Calculated values of the maximum atomic spin moment and mean nearest-neighbour distance are reported for 7 crystals of space group Cmcm. VASP was used throughout, with PBE as the method.

```
crystal   max. spin moment of an atom (μB)  mean nearest-neighbour distance (Å)
FeBi                                  2.35                               2.7589
MnB                                   1.84                               1.9875
CdIrO3                                0.43                               2.0893
K2NiAs2                               0.00                               2.7570
MnNi2Ge2                              3.48                               2.4017
Fe2OF3                                3.95                               2.0023
Na2FeO4                               1.26                               1.8646
```

Of all entries, Fe2OF3 shows the largest maximum atomic spin moment (3.95 μB) and K2NiAs2 the smallest (0.00 μB). When the mean nearest-neighbour distance is compared with the maximum atomic spin moment, no clear pattern emerges.